# Crystals that contain bromine compared by band gap, density and mean nearest-neighbour distance

For 9 crystals that contain bromine, the band gap, density and mean nearest-neighbour distance were calculated with AM05 in VASP 6.6.1, and the results are collected below. The mean atomic mass listed here follows from the formula and is not an outcome of the calculations.

| crystal | mean atomic mass (u) | band gap (eV) | density (g/cm³) | mean nearest-neighbour distance (Å) |
|---|---|---|---|---|
| Sr2H2BrCl (P4mm) | 48.77 | 3.8 | 3.95 | 2.6915 |
| Cs4Sn4Br5Cl7 (Pm) | 82.71 | 2.6 | 3.85 | 2.9469 |
| NaBr (P6_3/mmc) | 51.45 | 4.1 | 2.59 | 2.9158 |
| KBaI2Br (P4/mmm) | 102.03 | 3.4 | 3.03 | 3.4962 |
| TlBr (rock salt) | 142.14 | 2.2 | 6.38 | 3.3315 |
| NaBr (NiAs type) | 51.45 | 3.6 | 3.08 | 3.0334 |
| InBr (Cmcm) | 97.36 | 0.9 | 5.11 | 2.9970 |
| KCdI2Br (P4/mmm) | 97.04 | 0.0 | 4.18 | 3.0908 |
| LuBr2 (fluorite) | 111.59 | 0.0 | 7.03 | 2.9498 |

The mean atomic mass and the mean nearest-neighbour distance largely go together: a higher mean atomic mass usually comes with a larger mean nearest-neighbour distance. Not every pair fits, however. Compared with KCdI2Br, LuBr2 has the higher mean atomic mass, 111.59 u against 97.04 u, and still its mean nearest-neighbour distance of 2.9498 Å is smaller than the 3.0908 Å of KCdI2Br. The mean nearest-neighbour distance ranges from 2.6915 Å for Sr2H2BrCl up to 3.4962 Å for KBaI2Br.